We calculate the densities of states near the Fermi level of 14 crystals that contain germanium with WC, running SIESTA 5.4.2, and collect the results in this table. The calculations start from structures already relaxed with PBEsol. We derive the mean atomic mass from the chemical formula, not from the calculations.

| crystal | DOS within 0.2 eV of the Fermi level (states/eV per atom) | mean atomic mass (u) |
|---|---|---|
| Ru2SiGe (Pmc2_1) | 0.71 | 75.7 |
| Ta3Si5Ge (C2) | 0.34 | 84.0 |
| HfRhGe (P-62m) | 0.66 | 118.0 |
| Ru6GeAs (R-3m) | 1.16 | 94.2 |
| CdGe2SnSb4 (Cm) | 0.39 | 107.9 |
| MnZnGe (P4/nmm) | 0.56 | 64.3 |
| LuCdGe (P6_3mc) | 0.33 | 120.0 |
| Pd2SiGe (Pmn2_1) | 0.24 | 78.4 |
| Ni4SiGe (P-6m2) | 0.58 | 55.9 |
| LuPdGe (P6_3mc) | 0.53 | 118.0 |
| Y2Re4GeSnC2 (Amm2) | 0.64 | 113.8 |
| FeRhGe (P-62m) | 0.69 | 77.1 |
| CdGe2SnAs4 (Cm) | 0.32 | 84.5 |
| Si4GeC (Imm2) | 0.07 | 32.8 |

The density of states near the Fermi level and the mean atomic mass show no clear relation in this table.